The table below gives calculated mean nearest-neighbour distance, estimated Vickers hardness and longitudinal speed of sound for 10 crystals of space group P-43m, obtained with PET-OMat-S as implemented in UPET 0.3.1.

```
crystal	mean nearest-neighbour distance (Å)	estimated Vickers hardness (GPa)	longitudinal speed of sound (km/s)
Al3GaSb4	2.6967	4.4	4.5
Si3Sn5	2.6757	4.6	4.3
Si4GeSn3	2.5296	5.7	5.0
Si4Ge3Sn	2.4634	6.9	5.7
SiGe7	2.4620	6.8	5.0
Al3InP4	2.4142	6.3	6.6
Ga3BP4	2.1731	8.9	6.6
Si4GeC3	2.0048	17.1	9.3
Al4PN3	2.0046	12.5	9.5
InB3N4	1.7175	18.1	8.9
```

Sorting the table by estimated Vickers hardness shows that the mean nearest-neighbour distance is mostly smaller where the estimated Vickers hardness is higher, though not in every case. One counter-example is Si4Ge3Sn, whose estimated Vickers hardness of 6.9 GPa is higher than the 6.3 GPa of Al3InP4. Even so, its mean nearest-neighbour distance is larger, at 2.4634 Å compared with 2.4142 Å.